**Table of band gaps for crystals of three elements**

Below are calculated values of band gaps for 16 crystals of three elements. The calculations used PBE0@PBE in GPAW 26.7.0. The crystal structures had been relaxed with r2SCAN before these calculations. Unlike the other columns, the mean atomic mass follows directly from the formula.

| crystal | structure | band gap (eV) | mean atomic mass (u) |
|---|---|---|---|
| Ge6TeSe5 | Cm | 1.3 | 80 |
| GaAlP2 | P3m1 | 2.8 | 40 |
| Na3YCl6 | P2_1/c | 7.6 | 37 |
| ZrHf3O8 | Amm2 | 7.1 | 63 |
| SnSiO4 | Cmmm | 4.9 | 35 |
| Rb2PtI6 | Fm-3m | 1.8 | 125 |
| Al2Si2O7 | C2/c | 8.0 | 20 |
| Cs2SnCl6 | Fm-3m | 4.8 | 66 |
| Mg3Hf2O7 | Cmc2_1 | 7.0 | 45 |
| MgZnO2 | R-3m | 5.2 | 30 |
| Na2HgI4 | I-4 | 4.0 | 108 |
| Rb2HfI6 | Fm-3m | 4.0 | 123 |
| ZnCdSe2 | P-4m2 | 2.4 | 84 |
| AlIn2P3 | Imm2 | 2.7 | 58 |
| YNbO4 | P2_1/c | 4.8 | 41 |
| RbAgO | I4/mmm | 3.7 | 70 |

A larger band gap usually goes with a lower mean atomic mass here. This is a tendency, not a strict rule. Cs2SnCl6 and GaAlP2 do not fit the tendency. The band gap is 4.8 eV for Cs2SnCl6 and 2.8 eV for GaAlP2. The mean atomic mass is 66 u for Cs2SnCl6 and 40 u for GaAlP2, so the mean atomic mass of Cs2SnCl6 is higher.

Averaged over the 7 crystals that contain oxygen, the band gap is 5.8 eV. Averaged over all others, it is 3.5 eV. The band gap is largest for Al2Si2O7, with 8.0 eV. It is smallest for Ge6TeSe5, with 1.3 eV.